Crystals of space group C2/m compared by minimum direct gap, effective electron mass, formation energy and effective hole mass

Here we give calculated minimum direct gap, effective electron mass, formation energy and effective hole mass for 9 crystals of space group C2/m. All values come from PBE+D3(BJ) runs in VASP.

```
crystal    minimum direct gap (eV)  electron mass (mₑ)  formation energy (eV/atom)  hole mass (mₑ)
GeSnF8                         3.5                0.65                     −2.3208            3.28
CdHgCl4                        2.5                0.42                     −0.9225            1.28
CdHgBr4                        2.0                0.29                     −0.8458            0.98
Hf4TiS10                       0.5                0.76                     −1.6292            0.59
ZrHf2TiS8                      0.3                0.62                     −1.6029            0.59
Y4TeSeO4                       1.6                2.61                     −3.1069            0.43
SbSeS                          0.9                0.25                     −0.2714            0.35
Ga3Te2Se                       0.8                0.21                     −0.3765            0.31
GaIn2Se3                       1.0                0.18                     −0.4691            0.25
```

The highest formation energy in the table belongs to SbSeS (−0.2714 eV/atom), the lowest to Y4TeSeO4 (−3.1069 eV/atom). Across the table, formation energy and effective electron mass mostly move in opposite directions, a higher formation energy usually meaning a smaller effective electron mass. Despite a formation energy of −0.2714 eV/atom, higher than the −0.4691 eV/atom of GaIn2Se3, SbSeS has an effective electron mass of 0.25 mₑ, which is larger than the 0.18 mₑ of GaIn2Se3.